We calculated shear modulus and bulk modulus for 17 crystals that contain gallium with SevenNet-0. SevenNet was used for all runs. The results are listed below.

```
crystal        structure  shear modulus (GPa)  bulk modulus (GPa)
AlGaTe3             C2/m                   11               34.58
AlGaIn2Sb4          P3m1                   13               39.79
GaIn4Sb3As2        I-4m2                   14               40.15
LiGa2             P6/mmm                   10               40.96
AlGa3Bi2As2           Cm                   16               42.02
CsKGaAgF6          F-43m                    9               44.19
GaAs         zinc blende                   26               58.39
Zn2GaAgS4          I-42m                   24               63.54
Al4GaB3As8            Cm                   31               76.00
MnGaFeAs            P2_1                   39               99.21
AlGaAg2O4             Pc                   19              101.34
Li3AlGa2O6          C2/m                   66              124.96
Y2GaInO6           P-6m2                   56              150.02
AlGaO3                R3                   96              178.89
ScAlGa2O6             R3                   82              194.60
AlGaO3              Imma                  102              207.05
Sc2AlGaN4           P2/m                  123              229.43
```

Sc2AlGaN4 and AlGaTe3 mark the two ends of the bulk modulus range. The value is 229.43 GPa for Sc2AlGaN4 and 34.58 GPa for AlGaTe3. Where the bulk modulus is higher, the shear modulus is mostly higher too. The tendency does not hold for CsKGaAgF6 and AlGaIn2Sb4. Here CsKGaAgF6 has the higher bulk modulus, 44.19 GPa against 39.79 GPa, but a lower shear modulus, 9 GPa against 13 GPa. The 6 crystals that contain oxygen have a mean bulk modulus of 159.48 GPa. The others have a mean of 69.84 GPa.